Crystals that contain tellurium: densities

Calculations with optB88-vdW in CP2K gave the densities of 12 crystals that contain tellurium, which are collected in this table. The mean atomic mass was obtained from the formula of each crystal, not from the calculations.

```
crystal         structure  mean atomic mass (u)  density (g/cm³)
LuTe              WC type                 151.3             8.96
Au2Ge2Te5           P-3m1                 130.8             8.04
W2TeSe3              C2/m                 122.0             8.80
PdTe2                Pa-3                 120.5             7.71
CdTe          zinc blende                 120.0             5.43
GeSnSb2Te5            R3m                 119.2             5.82
PdTe          zinc blende                 117.0             6.79
Ti2W2Te6SeS            Pm                 111.7             7.03
HfPt2TeSe3S2           Cm                 110.8             7.76
CaLuScTe2Se2         P2/m                  96.2             5.48
WMoTeS3              P3m1                  83.9             6.90
MoTe3O12              R-3                  41.9             5.36
```

Crystals with a higher density mostly had a higher mean atomic mass as well. The tendency did not hold for HfPt2TeSe3S2 and CdTe. HfPt2TeSe3S2 had a density of 7.76 g/cm³ and a mean atomic mass of 110.8 u, while CdTe had 5.43 g/cm³ and 120.0 u, so the higher density came with the lower mean atomic mass. Although its atoms were heavier, CdTe was the less dense of the two, because they took up more room (36.669 Å³ per atom against 23.701 Å³ for HfPt2TeSe3S2). Similar densities did not mean similar mean atomic masses. CdTe and MoTe3O12 had densities of 5.43 g/cm³ and 5.36 g/cm³ but mean atomic masses of 120.0 u and 41.9 u.